### Point defects in crystals that contain molybdenum: calculated substitution energy and density of states near the Fermi level

For each of 8 point defects in crystals that contain molybdenum, we calculated the substitution energy and density of states near the Fermi level with PBEsol, using VASP 6.6.1.

| crystal | crystal structure | defect | substitution energy (eV) | DOS within 0.4 eV of the Fermi level (states/eV per atom) |
|---|---|---|---|---|
| WMoSi4 | I4_1/amd | Pb-doped, cell of 24 atoms | 7.9 | 0.3 |
| WMoSi3Ge | P4mm | Sn-doped, cell of 24 atoms | 1.8 | 0.2 |
| MoSiC2 | P3m1 | B-doped, cell of 48 atoms | 0.3 | 0.5 |
| Ir3Mo | P6_3/mmc | Pt-doped, cell of 24 atoms | 0.3 | 0.7 |
| Ru7Mo | Cmm2 | W-doped, cell of 32 atoms | 0.0 | 0.8 |
| WMo7 | Im-3m | Hf-doped, cell of 32 atoms | -0.5 | 0.6 |
| MoN | P6_3mc | Nb-doped, cell of 32 atoms | -1.2 | 0.4 |
| NbMoCN | P3m1 | O-doped, cell of 36 atoms | -3.0 | 0.3 |

No clear relation between substitution energy and density of states near the Fermi level shows up in this table. All defects considered here are neutral. Their energies refer to exchanging atoms with the pure elements.